## Computed minimum direct gap, mean nearest-neighbour distance, ionisation energy and surface energy of selected films that contain gallium

This table reports calculated minimum direct gap, mean nearest-neighbour distance, ionisation energy and surface energy for 10 films that contain gallium. The calculations used PBEsol in VASP.

```
crystal            crystal structure    film  minimum direct gap (eV)  mean nearest-neighbour distance (Å)  ionisation energy (eV)  surface energy (J/m²)
Ga5As2P3(100)                     C2   4.4 Å                     0.36                                 2.52                   4.766                    1.3
GaIn2Sb2As(11-20)               P3m1   4.4 Å                     1.39                                 2.61                   4.913                    0.4
GaIn2As3(010)                     Cc   6.3 Å                     0.71                                 2.50                   4.973                    0.6
AlGa2In2As5(100)                Imm2   4.1 Å                     1.29                                 2.45                   5.126                    0.5
Al2GaAs3(010)                   Imm2  12.1 Å                     1.51                                 2.45                   5.180                    0.8
Ga2InAs2P(11-20)                P3m1   4.0 Å                     1.79                                 2.39                   5.337                    0.5
GaAlN2(11-20)                    R3m   7.8 Å                     1.90                                 1.86                   5.665                    2.2
Ga3AlN4(010)                      Cm   7.9 Å                     1.94                                 1.87                   5.821                    2.0
Ga2InN3(100)                  Cmc2_1   9.9 Å                     1.27                                 1.93                   6.120                    1.7
AlGaInN3(001)                   P2_1  14.7 Å                     1.61                                 1.92                   6.154                    2.0
```

The smallest minimum direct gap in the table is that of Ga5As2P3(100) (0.36 eV), and the largest minimum direct gap is that of Ga3AlN4(010) (1.94 eV). For the majority of entries, a larger mean nearest-neighbour distance is accompanied by a smaller minimum direct gap. Comparing Al2GaAs3(010) with Ga2InN3(100) gives a counterexample. The mean nearest-neighbour distance of Al2GaAs3(010) (2.45 Å) exceeds that of Ga2InN3(100) (1.93 Å), while the minimum direct gap of Al2GaAs3(010) (1.51 eV) is larger than that of Ga2InN3(100) (1.27 eV).